## Films that contain cadmium, with calculated band gap and electron affinity

Below are 9 films that contain cadmium. For each, the table gives band gap and electron affinity as calculated with PBEsol in SIESTA 5.4.2. Structures were relaxed with r2SCAN before these calculations.

| crystal | crystal structure | film | band gap (eV) | electron affinity (eV) |
|---|---|---|---|---|
| CdHgTeS(11-20) | R3m | 6.7 Å | 1.411 | 3.9 |
| Cd3TeSe2(110) | Cmc2_1 | 4.3 Å | 2.412 | 3.4 |
| HgCdTe2(110) | Pmc2_1 | 4.0 Å | 1.574 | 3.6 |
| Cs4CdAsP(11-20) | R3m | 15.5 Å | 0.495 | 1.3 |
| Cd5TeSe2S2(100) | I-4m2 | 6.5 Å | 1.360 | 4.0 |
| Cd5SeS4(11-20) | R3m | 8.3 Å | 1.769 | 4.2 |
| Cd4Te2SeS(11-20) | R3m | 11.0 Å | 1.287 | 4.2 |
| CdBiS2Br(100) | C2/m | 13.3 Å | 0.824 | 4.2 |
| Zn2CdHg2Te5(010) | Imm2 | 6.7 Å | 1.361 | 3.6 |

Crystals that contain sulfur number 5. On average their electron affinity is 4.1 eV. For the remaining crystals it is 3.0 eV. No clear trend connects electron affinity with band gap for these crystals.